The table below lists the product of resistivity and mean free path, density and basal-plane Drude plasma energy of 9 crystals of two elements, all calculated with PBEsol in VASP 6.6.1.

```
crystal  structure  resistivity × mean free path (×10⁻¹⁶ Ω m²)  density (g/cm³)  basal-plane Drude plasma energy (eV)
RuOs         P-3m1                                        5.09            17.75                                   8.2
BeAu2       I4/mmm                                        8.80            15.97                                   8.6
In3Ir2       P-3m1                                       10.47            12.61                                   5.8
RuMo         P-3m1                                        6.37            11.35                                   7.3
CoCu          P3m1                                        7.91             9.37                                   6.7
AgSb       WC type                                        8.81             8.63                                   9.0
NiTe2    CdI2 type                                       12.56             7.98                                   5.5
TiCu2       P6/mmm                                        8.49             7.57                                   4.5
NiS      NiAs type                                       10.56             5.91                                   4.0
```

A higher basal-plane Drude plasma energy mostly goes with a higher density here, although the trend is not strict. Not all crystals follow this pattern. The basal-plane Drude plasma energy is higher for AgSb (9.0 eV) than for In3Ir2 (5.8 eV), whereas the density of AgSb (8.63 g/cm³) is lower than that of In3Ir2 (12.61 g/cm³). No crystal here goes above the density of RuOs, which is 17.75 g/cm³, or below that of NiS, which is 5.91 g/cm³.